### Boron vacancies: maximum shift of a host atom and density of states near the Fermi level

For 14 boron vacancies I calculated the maximum shift of a host atom and density of states near the Fermi level with r2SCAN, using VASP 6.6.1, and collected the results below.

| crystal | crystal structure | defect | max. shift of a host atom (Å) | DOS within 0.4 eV of the Fermi level (states/eV per atom) |
|---|---|---|---|---|
| AlBSbN | P3m1 | B vacancy, cell of 35 atoms | 0.26 | 0.09 |
| CaRh2B2 | Fddd | B vacancy, cell of 29 atoms | 0.09 | 0.23 |
| AlRe2B2 | Cmmm | B vacancy, cell of 24 atoms | 0.11 | 0.26 |
| Fe2B | I4/mcm | B vacancy, cell of 23 atoms | 0.09 | 0.56 |
| RuReB4 | P-6m2 | B vacancy (site 1 of 2), cell of 23 atoms | 0.05 | 0.27 |
| MoB2 | R-3m | B vacancy (site 1 of 2), cell of 23 atoms | 0.10 | 0.33 |
| B13C2 | R-3m | B vacancy (next to 2 C), cell of 29 atoms | 0.13 | 0.13 |
| RuB2 | Pmmn | B vacancy, cell of 23 atoms | 0.08 | 0.20 |
| TiB2 | P6/mmm | B vacancy, cell of 23 atoms | 0.03 | 0.25 |
| YRu3B2 | P6/mmm | B vacancy, cell of 35 atoms | 0.14 | 0.71 |
| TaB2 | P6/mmm | B vacancy, cell of 23 atoms | 0.03 | 0.25 |
| MgAlB4 | Immm | B vacancy, cell of 23 atoms | 0.17 | 0.14 |
| WB2 | P6_3/mmc | B vacancy (site 3 of 3), cell of 47 atoms | 0.08 | 0.27 |
| LaB6 | Pm-3m | B vacancy, cell of 27 atoms | 0.03 | 0.16 |

Splitting the table: 3 crystals contain aluminium, and their mean maximum shift of a host atom is 0.18 Å, against 0.08 Å for the remaining ones. Maximum shift of a host atom and density of states near the Fermi level show no clear connection in this set of crystals.